We calculated the lattice parameter c, Fermi velocity and density of 7 crystals of the NiAs type with r2SCAN, using GPAW. The table shows the results.

```
crystal   c (Å)  mean Fermi velocity (×10⁵ m/s)  density (g/cm³)
CoSb     5.1512                           5.412             9.08
CoBi     5.2927                           4.732            12.07
CoSe     5.3388                           2.921             7.93
NbC      5.3454                           4.490             7.78
PtPb     5.5223                           8.493            14.97
RuSi     5.9395                           2.350             7.55
YTe      7.5323                           4.589             6.06
```

- Crystals with a higher Fermi velocity mostly have a higher density as well.
- The tendency does not hold for YTe and CoSe. Although the Fermi velocity of YTe is higher (4.589 ×10⁵ m/s against 2.921 ×10⁵ m/s), its density is lower (6.06 g/cm³ against 7.93 g/cm³).
- PtPb has the highest Fermi velocity in the table, 8.493 ×10⁵ m/s, and RuSi has the lowest, 2.350 ×10⁵ m/s.